**Computed density of states near the Fermi level and formation energy of crystals of space group Cm**

For 14 crystals of space group Cm we calculated the density of states near the Fermi level and formation energy with PBEsol in GPAW 26.7.0, and the table collects the results. We didn't compute the mean atomic mass. It is set by the formula of each crystal.

| crystal | DOS within 0.2 eV of the Fermi level (states/eV per atom) | formation energy (eV/atom) | mean atomic mass (u) |
|---|---|---|---|
| Mn4AlPd2Bi | 0.896 | 0.085 | 84 |
| TiWN | 0.368 | -0.992 | 82 |
| InCuSn | 0.340 | 0.073 | 99 |
| Bi2Sb2P3I3 | 0.304 | 0.063 | 114 |
| TaW3C2N2 | 0.219 | -0.587 | 98 |
| Co4SiGe3 | 0.521 | -0.359 | 60 |
| V4AlPd2Bi | 1.011 | -0.042 | 82 |
| Al3NiAg3 | 0.238 | -0.213 | 66 |
| SiGe2C3 | 0.228 | 0.475 | 35 |
| TaMo2Si5Ge | 0.307 | -0.489 | 65 |
| Al3NiCu3 | 0.239 | -0.310 | 47 |
| Rb2Cu2Br3Cl3 | 0.663 | -1.074 | 64 |
| Ag2HgSiTeSe3 | 0.061 | -0.187 | 101 |
| VMo2Si5Ge | 0.347 | -0.503 | 51 |

In this table there is no clear connection between the density of states near the Fermi level and the mean atomic mass. Averaged over the 3 crystals that contain bismuth, the density of states near the Fermi level is 0.737 states/eV per atom. Over the remaining crystals it is 0.321 states/eV per atom. The density of states near the Fermi level is highest for V4AlPd2Bi (1.011 states/eV per atom) and lowest for Ag2HgSiTeSe3 (0.061 states/eV per atom).